This data set lists the change in volume per atom and distance to the site's neighbours of 11 point defects in crystals that contain aluminium, all calculated with MACE-MPA-0+D3(BJ) in MACE.

```
crystal       crystal structure                                                                defect  change in volume (%)  mean distance to neighbours (Å)
AlGaH6                     Imma                                            Sn-doped, cell of 32 atoms                  5.93                           1.8693
Al2Ga2AsP3                 Fmm2                                            Ge-doped, cell of 32 atoms                 -0.21                           2.3901
Al2Ga3InP6                 Pmm2                                                               16.7% S                  0.25                           2.4254
VCr2AlO6                     R3                                            Si-doped, cell of 40 atoms                 -0.15                           1.8378
Al4In4Sb5As3               P3m1                                                                25% Hg                 -0.32                           2.6615
GaAlP2                     P3m1                                            In-doped, cell of 36 atoms                  1.32                           2.5139
Al2Ru                      Fddd                                            Ir-doped, cell of 48 atoms                 -0.10                           2.6389
AlCuO2                     R-3m  Mg-doped, +0.8% biaxial strain in the (0001) plane, cell of 28 atoms                 -0.23                           2.0336
Al2SbAs                  Pmn2_1                                            Se-doped, cell of 32 atoms                 -0.13                           2.5624
AlIn3N4                      Pm                                            Si-doped, cell of 32 atoms                 -1.17                           1.8059
Sc3AlN4                  I4/mmm                                             S-doped, cell of 32 atoms                  3.90                           2.3702
```

There is no clear connection between the change in volume per atom and the distance to the site's neighbours among these crystals. The largest change in volume per atom in the table belongs to Sn-doped AlGaH6, at 5.93 %. The smallest belongs to Si-doped AlIn3N4, at -1.17 %.